Calculated elastic constant C11, bulk modulus and mean nearest-neighbour distance of crystals of three elements

The values of elastic constant C11, bulk modulus and mean nearest-neighbour distance in this table are calculated, not measured. They come from PET-MAD-S 1.6 runs in UPET for 9 crystals of three elements.

| crystal | structure | C11 (GPa) | bulk modulus (GPa) | mean nearest-neighbour distance (Å) |
|---|---|---|---|---|
| GaPO4 | I-4 | 59 | 26 | 1.583 |
| ZrSi4C5 | I-4 | 309 | 199 | 1.913 |
| ZrSi2C3 | P6_3mc | 331 | 173 | 1.931 |
| LiTaO3 | R3c | 231 | 127 | 1.933 |
| RuWO4 | P-42_1m | 311 | 239 | 1.935 |
| BaSbH | R3m | 47 | 27 | 2.160 |
| Ti2Ta3C5 | I4/mmm | 458 | 248 | 2.171 |
| HfTaC2 | P4/mmm | 442 | 241 | 2.268 |
| Cd2SeS | R-3m | 115 | 73 | 2.765 |

The elastic constant C11 and the bulk modulus tend to rise together. Some crystals do not follow this. Compare GaPO4 with BaSbH. The elastic constant C11 of GaPO4 is higher, at 59 GPa versus 47 GPa. Its bulk modulus, at 26 GPa versus 27 GPa, is lower all the same.